Table of mean nearest-neighbour distance, formation energy and density for crystals of space group Amm2

I ran MACE-MPA-0 calculations in MACE for 14 crystals of space group Amm2, and the table gives their mean nearest-neighbour distance, formation energy and density.

<table>
<tr><th>crystal</th><th>mean nearest-neighbour distance (Å)</th><th>formation energy (eV/atom)</th><th>density (g/cm³)</th></tr>
<tr><td>Na3TaNb2O9</td><td>2.035</td><td>-2.6444</td><td>4.95</td></tr>
<tr><td>Ba2NbPbO6</td><td>2.161</td><td>-2.4708</td><td>6.60</td></tr>
<tr><td>ScNbGe2O6</td><td>1.945</td><td>-2.3250</td><td>4.40</td></tr>
<tr><td>TaNbSbAsO10</td><td>1.846</td><td>-2.0152</td><td>4.54</td></tr>
<tr><td>MgCdS2O8</td><td>1.591</td><td>-1.7968</td><td>3.65</td></tr>
<tr><td>SnPbBi2Cl2O4</td><td>2.497</td><td>-1.4294</td><td>7.31</td></tr>
<tr><td>La2CoPdSi4</td><td>2.551</td><td>-0.7050</td><td>6.11</td></tr>
<tr><td>CrWB2</td><td>2.023</td><td>-0.4593</td><td>11.47</td></tr>
<tr><td>Ni2AsP</td><td>2.354</td><td>-0.3393</td><td>6.83</td></tr>
<tr><td>TiAl4W</td><td>2.674</td><td>-0.2213</td><td>6.16</td></tr>
<tr><td>GaIn3Sb2P2</td><td>2.602</td><td>-0.1507</td><td>5.03</td></tr>
<tr><td>ZrNbZn2</td><td>2.680</td><td>-0.1164</td><td>7.48</td></tr>
<tr><td>Fe2CoPt</td><td>2.557</td><td>-0.1034</td><td>11.76</td></tr>
<tr><td>Ge7Sn</td><td>2.493</td><td>0.0302</td><td>5.25</td></tr>
</table>

The mean nearest-neighbour distance and the formation energy tend to move together in this set: crystals with a larger mean nearest-neighbour distance usually have a higher formation energy. Against this trend, Na3TaNb2O9 has a formation energy of -2.6444 eV/atom, which is lower than the -1.7968 eV/atom of MgCdS2O8, although its mean nearest-neighbour distance of 2.035 Å is larger than the 1.591 Å of MgCdS2O8. At the top of the formation energy range is Ge7Sn with 0.0302 eV/atom, and at the bottom is Na3TaNb2O9 with -2.6444 eV/atom.